The table lists 12 films that contain indium together with their band gap and electron affinity, as calculated with PBE in GPAW. All geometries come from an earlier relaxation with r2SCAN.

| crystal | crystal structure | film | band gap (eV) | electron affinity (eV) |
|---|---|---|---|---|
| InCl(001) | Cmcm | 13.4 Å | 1.8 | 3.25 |
| In3SbP2(010) | Imm2 | 12.9 Å | 0.5 | 4.12 |
| AlGaIn2P4(010) | Cm | 8.1 Å | 1.4 | 3.91 |
| InP(11-20) | wurtzite | 8.4 Å | 1.6 | 3.75 |
| InSb(10-10) | wurtzite | 15.9 Å | 0.4 | 4.14 |
| AlInP2(100) | Pmn2_1 | 6.0 Å | 1.2 | 4.21 |
| InAlN2(010) | Pna2_1 | 10.0 Å | 1.3 | 4.19 |
| In2SbP(11-20) | P3m1 | 8.9 Å | 1.1 | 3.71 |
| AlInSbP(11-20) | R3m | 4.3 Å | 1.7 | 3.63 |
| Al2InAs3(11-20) | P3m1 | 6.2 Å | 0.5 | 4.75 |
| InN(10-10) | wurtzite | 12.4 Å | 0.3 | 4.83 |
| InAs(110) | zinc blende | 8.6 Å | 0.9 | 3.86 |

As a rough rule here, the larger the electron affinity, the smaller the band gap. A case that breaks the pattern is AlGaIn2P4(010) next to In2SbP(11-20). Its electron affinity is larger, 3.91 eV compared with 3.71 eV, and still its band gap is larger, 1.4 eV compared with 1.1 eV. Likewise, AlInP2(100) has a larger electron affinity than In3SbP2(010) (4.21 eV and 4.12 eV), while its band gap is larger, with 1.2 eV for AlInP2(100) and 0.5 eV for In3SbP2(010).